### Minimum direct gaps of crystals of space group P3m1

The following table gives calculated minimum direct gaps for 16 crystals of space group P3m1. The calculations used SCAN and were carried out in GPAW. Keep in mind that the geometries come from an earlier relaxation with PBE+D3(BJ). The mean atomic mass in the table is not a calculated result. It follows directly from the formula.

```
crystal     minimum direct gap (eV)  mean atomic mass (u)
Al4TeSe2S                     1.834                    53
Mo2SeS3                       1.365                    61
CuSbPCl                       0.915                    63
TiSnSe2S2                     0.478                    65
Sn3SeS5                       1.518                    66
ZrSeS                         1.526                    67
Mo4TeSe3S4                    0.532                    73
CuSbPBr                       0.843                    74
Hf2Sn2SeS7                    1.385                    75
Mo2TeSeS2                     0.465                    77
Pt2Sn2SeS7                    1.480                    78
WMoSe2S2                      1.515                    84
W2Mo2Se5S3                    0.993                    88
W4Se5S3                       1.274                   102
WMoTeSe3                      0.975                   107
W4TeSe7                       1.171                   118
```

The minimum direct gap spans a range from 0.465 eV for Mo2TeSeS2 up to 1.834 eV for Al4TeSe2S. There is no clear connection here between mean atomic mass and minimum direct gap.